Here you will find 13 crystals of space group P3m1 with their density of states near the Fermi level and maximum atomic spin moment, each value calculated using PBE+D3(BJ) as implemented in VASP.

```
crystal     DOS within 0.2 eV of the Fermi level (states/eV per atom)  max. spin moment of an atom (μB)
HfTiVTe6                                                         0.52                             1.314
HfVPtTe6                                                         0.51                             1.654
TiReSe3S                                                         0.63                             0.255
Hf2VTe3Se3                                                       0.43                             1.339
VSnSe4                                                           0.43                             1.313
VMn2SbTe5                                                        0.64                             4.080
VSn2Te3Se3                                                       0.64                             1.532
VMoTeS3                                                          0.42                             0.622
PtReSeS3                                                         0.88                             0.158
VReTeSe3                                                         0.67                             0.627
VWTe2Se2                                                         0.27                             0.790
ZrV2Se5S                                                         0.43                             1.083
TaVSe2S2                                                         0.61                             0.825
```

The highest density of states near the Fermi level in the table belongs to PtReSeS3, at 0.88 states/eV per atom. At the other end, VWTe2Se2 has the lowest density of states near the Fermi level, at 0.27 states/eV per atom. Within this table, the density of states near the Fermi level and the maximum atomic spin moment look unrelated. With a density of states near the Fermi level of 0.63 states/eV per atom, TiReSe3S is close to VMn2SbTe5 at 0.64 states/eV per atom. Their maximum atomic spin moments are not close, though, at 0.255 μB and 4.080 μB.